**Values of mean nearest-neighbour distance and formation energy in a set of crystals that contain indium**

We calculated the mean nearest-neighbour distance and formation energy of 8 crystals that contain indium with PET-OMAD-S, using UPET, and list them in the following table.

| crystal | structure | mean nearest-neighbour distance (Å) | formation energy (eV/atom) |
|---|---|---|---|
| KInTe2 | I4/mcm | 3.03 | -0.68 |
| InSb | rock salt | 3.02 | 0.01 |
| InS | I4/mcm | 2.69 | -0.45 |
| Ga4In3Sb4As3 | R3m | 2.59 | -0.14 |
| Al2InP3 | I-4m2 | 2.40 | -0.44 |
| YScIn2N4 | Pm | 2.30 | -0.89 |
| Y3GaIn2N6 | P4mm | 2.22 | -0.86 |
| Ga2InN3 | I4/mmm | 2.09 | 0.01 |

The largest mean nearest-neighbour distance in the table belongs to KInTe2 (3.03 Å), the smallest mean nearest-neighbour distance to Ga2InN3 (2.09 Å). Knowing the mean nearest-neighbour distance of a crystal here says little about its formation energy. For KInTe2 and InSb, the mean nearest-neighbour distance is almost the same, 3.03 Å and 3.02 Å, whereas the formation energy is clearly different, -0.68 eV/atom and 0.01 eV/atom.